**Results for crystals of four elements: elastic constant C13, longitudinal speed of sound and density**

This table holds calculated elastic constant C13, longitudinal speed of sound and density for 8 crystals of four elements. The calculations used MACE-MPA-0 and were run in MACE.

| crystal | C13 (GPa) | longitudinal speed of sound (km/s) | density (g/cm³) |
|---|---|---|---|
| Ti3W3C2N4 (P3m1) | 208.77 | 5.97 | 10.78 |
| ZrCrMoN3 (P3m1) | 175.14 | 6.52 | 7.51 |
| La2AlRuO6 (P4/mmm) | 138.19 | 6.50 | 7.01 |
| NbWSiC (R3m) | 133.56 | 5.03 | 9.82 |
| Al3CoNiRu (P4mm) | 117.42 | 6.85 | 6.65 |
| LuSc3AlN5 (R3m) | 87.40 | 8.15 | 6.00 |
| ZrZnB2O6 (R-3) | 80.52 | 7.03 | 4.40 |
| ZnCdHgTe3 (P3m1) | 22.50 | 3.03 | 6.10 |

Crystals with a higher density mostly have a higher elastic constant C13 as well. The tendency does not hold for NbWSiC and ZrCrMoN3. Here NbWSiC has the higher density, 9.82 g/cm³ against 7.51 g/cm³, but a lower elastic constant C13, 133.56 GPa against 175.14 GPa. Of all crystals listed, Ti3W3C2N4 has the highest density (10.78 g/cm³) and ZrZnB2O6 the lowest (4.40 g/cm³).